Calculated band gaps of crystals that contain oxygen

We calculate the band gaps of 13 crystals that contain oxygen with vdW-DF-cx, using VASP, and collect the results in the table below. We take the crystal structures as relaxed with PBEsol and do not relax them again. We take the mean atomic mass directly from the formula, not from the calculations.

| crystal | structure | mean atomic mass (u) | band gap (eV) |
|---|---|---|---|
| SiGeO4 | P2_1/c | 27.45 | 3.105 |
| TaGaO4 | I-4m2 | 52.44 | 2.497 |
| Cu2O | Pn-3m | 47.70 | 0.620 |
| CuO | P4_2/mmc | 39.77 | 0.000 |
| BaZrO3 | I4/mcm | 55.31 | 3.280 |
| Ba2HfTiO6 | P4/mmm | 59.70 | 2.313 |
| Ti3SnO4 | Imm2 | 40.79 | 0.000 |
| TiWO5 | Amm2 | 44.53 | 0.000 |
| BaGeO3 | P2_12_12_1 | 51.59 | 3.771 |
| IrO2 | rutile | 74.74 | 0.000 |
| SrYCoO4 | I4mm | 42.78 | 0.000 |
| HfTiO4 | Pmn2_1 | 48.39 | 3.418 |
| SnSiO4 | P-42_1m | 35.13 | 2.146 |

The mean atomic mass barely separates Cu2O (47.70 u) from HfTiO4 (48.39 u), while the band gap does: 0.620 eV against 3.418 eV. In this table the mean atomic mass and the band gap show no clear relation. For the 3 crystals that contain barium, the mean band gap is 3.121 eV, compared with 1.179 eV for the rest.